### Calculated density of states near the Fermi level and degree of spin polarisation near the Fermi level of crystals that contain ruthenium

Values of density of states near the Fermi level and degree of spin polarisation near the Fermi level are given for 7 crystals that contain ruthenium. All were obtained from PBE calculations performed with GPAW.

```
crystal     structure  DOS within 0.2 eV of the Fermi level (states/eV per atom)  degree of spin polarisation (%)
Al5CoNi3Ru       Amm2                                                        0.5                              4.2
RuH3             R-3c                                                        0.5                              9.7
Al4CoNi2Ru       R-3m                                                        0.5                             12.3
FeCo2Ni2Ru         Pm                                                        1.3                             26.6
Co7Ru            Amm2                                                        1.1                             30.4
CoNi2Ru            Cc                                                        1.4                             31.4
AlNiCuRu        F-43m                                                        1.2                             58.4
```

The highest and lowest values of the degree of spin polarisation near the Fermi level are those of AlNiCuRu (58.4 %) and Al5CoNi3Ru (4.2 %). The degree of spin polarisation near the Fermi level and the density of states near the Fermi level tend to increase together across the table. Co7Ru and FeCo2Ni2Ru are one exception. Co7Ru has the higher degree of spin polarisation near the Fermi level of the two, 30.4 % compared with 26.6 %, while its density of states near the Fermi level, 1.1 states/eV per atom, is lower than that of FeCo2Ni2Ru, 1.3 states/eV per atom.